The 9 crystals of space group Immm that contain nitrogen in the table below were treated with PBEsol in Quantum ESPRESSO 7.5, and their calculated band gap, lattice parameter b, Debye temperature and Poisson's ratio are listed.

```
crystal  band gap (eV)   b (Å)  elastic Debye temperature (K)  Poisson's ratio
Hf2TeN2           0.71  4.1013                            308           0.3070
Hf2SeN2           1.97  4.1090                            340           0.2992
Sc2AlN3           0.41  4.4096                            925           0.2097
Sc2GaN3           0.79  4.4591                            744           0.2490
GaIn2N3           0.32  4.5537                            536           0.2563
YSc2N3            0.00  4.6254                            770           0.2004
ScIn2N3           0.87  4.6323                            549           0.2658
Y2ScN3            0.00  4.7509                            685           0.2021
YIn2N3            0.48  4.7957                            498           0.2656
```

- Of the crystals in the table, 3 contain yttrium. Their mean band gap is 0.16 eV, whereas the remaining crystals average 0.84 eV.
- A higher Poisson's ratio is, on the whole, accompanied by a larger band gap.
- The comparison of Hf2TeN2 with ScIn2N3 runs counter to this trend. Although Hf2TeN2 has the higher Poisson's ratio of the two (0.3070 against 0.2658), its band gap is smaller (0.71 eV against 0.87 eV).